# Computed work function, surface energy, mean nearest-neighbour distance and density of states near the Fermi level across films that contain molybdenum

Here we collect 10 films that contain molybdenum and their work function, surface energy, mean nearest-neighbour distance and density of states near the Fermi level. Every value was calculated with r2SCAN, using VASP.

<table>
<tr><th>crystal</th><th>crystal structure</th><th>film</th><th>work function (eV)</th><th>surface energy (J/m²)</th><th>mean nearest-neighbour distance (Å)</th><th>DOS within 0.2 eV of the Fermi level (states/eV per atom)</th></tr>
<tr><td>Ti2Mo2CN(010)</td><td>Imm2</td><td>8.4 Å</td><td>3.796</td><td>2.1</td><td>2.03</td><td>0.768</td></tr>
<tr><td>W3Mo2(010)</td><td>Fmmm</td><td>6.7 Å</td><td>4.853</td><td>3.4</td><td>2.68</td><td>0.831</td></tr>
<tr><td>TaMoCN(11-20)</td><td>P-6m2</td><td>7.3 Å</td><td>3.929</td><td>2.7</td><td>2.06</td><td>0.462</td></tr>
<tr><td>MoSiC2(11-20)</td><td>R3m</td><td>6.2 Å</td><td>4.593</td><td>2.0</td><td>1.87</td><td>0.237</td></tr>
<tr><td>WMoN(100)</td><td>I-4m2</td><td>8.5 Å</td><td>3.946</td><td>2.0</td><td>2.09</td><td>0.440</td></tr>
<tr><td>Ta2WMoSi8(010)</td><td>Cmm2</td><td>8.0 Å</td><td>4.356</td><td>2.2</td><td>2.52</td><td>0.426</td></tr>
<tr><td>WMo2(010)</td><td>Fmmm</td><td>11.1 Å</td><td>4.582</td><td>3.1</td><td>2.67</td><td>0.695</td></tr>
<tr><td>TaWMo3(010)</td><td>Cm</td><td>8.9 Å</td><td>4.616</td><td>3.1</td><td>2.66</td><td>0.722</td></tr>
<tr><td>Co2MoB4(001)</td><td>Immm</td><td>12.4 Å</td><td>5.075</td><td>2.5</td><td>1.93</td><td>0.354</td></tr>
<tr><td>VMoN2(10-10)</td><td>P-3m1</td><td>9.6 Å</td><td>4.308</td><td>2.2</td><td>2.03</td><td>0.480</td></tr>
</table>

Crystals that contain nitrogen (4 of them) have a mean surface energy of 2.2 J/m², compared with 2.7 J/m² for the others. There is a rough trend that the mean nearest-neighbour distance is larger where the surface energy is higher. The trend breaks for Co2MoB4(001) and WMoN(100). Co2MoB4(001) has a surface energy of 2.5 J/m² and WMoN(100) one of 2.0 J/m², yet the mean nearest-neighbour distance is 1.93 Å for Co2MoB4(001) and 2.09 Å for WMoN(100), so smaller for Co2MoB4(001).